**Crystals that contain tin: mean nearest-neighbour distance and density**

Here we look at 9 crystals that contain tin. Their mean nearest-neighbour distance and density were calculated with r2SCAN, using the unnamed code, and are collected in the table. The mean atomic mass in the table is simply derived from the formula of each crystal.

| crystal | mean atomic mass (u) | mean nearest-neighbour distance (Å) | density (g/cm³) |
|---|---|---|---|
| SnB3 (R-3m) | 37.8 | 1.90 | 5.206 |
| Ir3Sn2S2 (R-3m) | 125.5 | 2.46 | 11.503 |
| Si2GeSn (P31m) | 61.9 | 2.43 | 4.267 |
| Sn3Sb (Pmmm) | 119.5 | 3.06 | 6.904 |
| Si7SnC8 (Pm) | 25.7 | 1.89 | 3.888 |
| SnPb2S3 (Immm) | 104.9 | 2.94 | 6.703 |
| CdCu2SnTe4 (P1) | 108.6 | 2.63 | 5.939 |
| Ni2Ru2Si2GeSn (Pm) | 70.9 | 2.39 | 8.196 |
| Ni3Sn2S2 (R-3m) | 68.2 | 2.32 | 6.958 |

In this set, no crystal has a mean nearest-neighbour distance above that of Sn3Sb (3.06 Å), and none has one below that of Si7SnC8 (1.89 Å). If we order the crystals by mean nearest-neighbour distance, the mean atomic mass mostly increases along the list as well. Not every pair follows this. Although SnPb2S3 has a larger mean nearest-neighbour distance than Ir3Sn2S2 (2.94 Å against 2.46 Å), its mean atomic mass is lower (104.9 u against 125.5 u). The mean nearest-neighbour distance is 2.46 Å for Ir3Sn2S2 and 2.43 Å for Si2GeSn, nearly the same. The mean atomic mass, however, is 125.5 u for the first and 61.9 u for the second.